For 6 crystals with the rutile structure the lattice parameters a were computed with SevenNet-0+D3(BJ), using SevenNet 0.13.0, and the results are listed below. The mean atomic mass column comes from the chemical formula alone, not from the calculations.

```json
[
  {"crystal": "SiO2", "a (Å)": 4.204, "mean atomic mass (u)": 20.03},
  {"crystal": "GeO2", "a (Å)": 4.449, "mean atomic mass (u)": 34.88},
  {"crystal": "TiO2", "a (Å)": 4.614, "mean atomic mass (u)": 26.62},
  {"crystal": "SnO2", "a (Å)": 4.795, "mean atomic mass (u)": 50.24},
  {"crystal": "ZrO2", "a (Å)": 4.906, "mean atomic mass (u)": 41.07},
  {"crystal": "CaBr2", "a (Å)": 6.783, "mean atomic mass (u)": 66.63}
]
```

On the whole, the lattice parameter a rises along with the mean atomic mass: where the mean atomic mass is higher, the lattice parameter a is usually larger too. GeO2 and TiO2 are a case where the trend breaks. Although GeO2 has the higher mean atomic mass, at 34.88 u versus 26.62 u, its lattice parameter a is smaller, at 4.449 Å versus 4.614 Å. Going down the group in the series SiO2 4.204 Å, GeO2 4.449 Å, SnO2 4.795 Å, the lattice parameter a rises at every step.